Calculated maximum zone-centre phonon frequency without LO shift and band gap of crystals of three elements

Listed here are 6 crystals of three elements with their maximum zone-centre phonon frequency without LO shift and band gap. The values come from calculations with PBE, run in Quantum ESPRESSO.

```
crystal	max. phonon at Γ, no LO shift (cm⁻¹)	band gap (eV)
SrZrO3 (R3m)	537	3.47
Ba2ZrO4 (I4/mmm)	512	3.10
AgGaS2 (R3m)	351	0.60
La4Bi3Sb (Pm-3m)	117	0.00
In2SbAs (P3m1)	193	0.00
AgAuSn (I4/mmm)	136	0.00
```

A higher maximum zone-centre phonon frequency without LO shift goes, on the whole, with a larger band gap.

Compared with measurements, band gaps from PBE are usually too small.